# Calculated volume per atom and density of crystals of three elements

Below are the volume per atom and density of 7 crystals of three elements. They were calculated, not measured. The method was r2SCAN+D4, and the program was VASP. Unlike the other columns, the mean atomic mass is fixed by the formula.

| crystal | structure | volume per atom (Å³) | mean atomic mass (u) | density (g/cm³) |
|---|---|---|---|---|
| ZnSn2N2 | P-4m2 | 17.27 | 66 | 6.4 |
| Nb2PC | P6_3/mmc | 13.55 | 57 | 7.0 |
| KCaF3 | cubic perovskite | 17.24 | 27 | 2.6 |
| TaSeS | P3m1 | 21.16 | 97 | 7.6 |
| BaZrO3 | cubic perovskite | 14.88 | 55 | 6.2 |
| KTaO3 | cubic perovskite | 12.71 | 54 | 7.0 |
| YOs2Si2 | I4/mmm | 16.60 | 105 | 10.5 |

- The table shows a tendency. A higher density usually comes with a higher mean atomic mass.
- Compare KTaO3 with ZnSn2N2. KTaO3 has the higher density of the two, 7.0 g/cm³ against 6.4 g/cm³. Its mean atomic mass is still lower, 54 u against 66 u. This pair is an exception.
- The heavier atoms of ZnSn2N2 would raise its density. Their larger volume lowers it more. The volumes per atom are 17.27 Å³ for ZnSn2N2 and 12.71 Å³ for KTaO3. This accounts for ZnSn2N2 being the less dense crystal.
- The highest density in the table belongs to YOs2Si2, with 10.5 g/cm³. The lowest belongs to KCaF3, with 2.6 g/cm³.